The table lists minimum optical phonon frequency, bulk modulus and mean nearest-neighbour distance for 7 crystals of three elements. All values were calculated with SevenNet-l3i5 in SevenNet.

```
crystal,min. optical phonon at Γ (cm⁻¹),bulk modulus (GPa),mean nearest-neighbour distance (Å)
AgGeF6 (P-1),82.82,22.13,1.8699
La2ScIn9 (P-3m1),33.67,47.54,3.2234
Si2Ge3Sn (Pmn2_1),54.56,65.74,2.4455
YGaSi (P-62m),-49.76,69.99,2.6516
CoNi3Ge8 (P4/mmm),41.45,101.45,2.4432
TiSi4C5 (R3m),72.32,175.41,1.9111
Hf3TiC4 (R-3m),90.82,242.97,2.2777
```

As a rule, a higher minimum optical phonon frequency goes with a smaller mean nearest-neighbour distance. Some crystals may not follow it. La2ScIn9 goes against this. Its minimum optical phonon frequency is higher than that of YGaSi, 33.67 cm⁻¹ against −49.76 cm⁻¹. Yet its mean nearest-neighbour distance is larger: 3.2234 Å against 2.6516 Å. Some entries in the table are negative. These are imaginary frequencies, written with a minus sign. They tell us that the structure is unstable as given.